### Calculated formation energy and elastic constant C12 of crystals of two elements

Values of formation energy and elastic constant C12 for 12 crystals of two elements are given below. They were calculated with UPET at the PET-OMat-S level.

| crystal | structure | formation energy (eV/atom) | C12 (GPa) |
|---|---|---|---|
| ZrCd2 | cubic Laves | -0.0287 | 58.4 |
| LuSe | rock salt | -1.5810 | 32.2 |
| AlFe3 | Fm-3m | -0.1855 | 124.7 |
| NiPd | P4/nmm | 0.0071 | 117.5 |
| Ta4W3 | R-3m | 0.3025 | 197.6 |
| HfAl2 | cubic Laves | -0.4389 | 56.1 |
| Nb2V | I4/mmm | 0.0566 | 144.8 |
| CoMo3 | P4/mmm | 0.1625 | 139.3 |
| Si7Ge3 | R3m | 0.0172 | 40.6 |
| MnPd3 | Cu3Au type | -0.2515 | 123.8 |
| NiS | P4_2/mmc | -0.3515 | 39.4 |
| ZnCu | CsCl type | -0.0918 | 110.7 |

Crystals with a higher formation energy mostly have a higher elastic constant C12 as well. The tendency does not hold for Si7Ge3 and MnPd3. Here Si7Ge3 has the higher formation energy, 0.0172 eV/atom against -0.2515 eV/atom, but a lower elastic constant C12, 40.6 GPa against 123.8 GPa. Of all crystals listed, Ta4W3 has the highest formation energy (0.3025 eV/atom) and LuSe the lowest (-1.5810 eV/atom).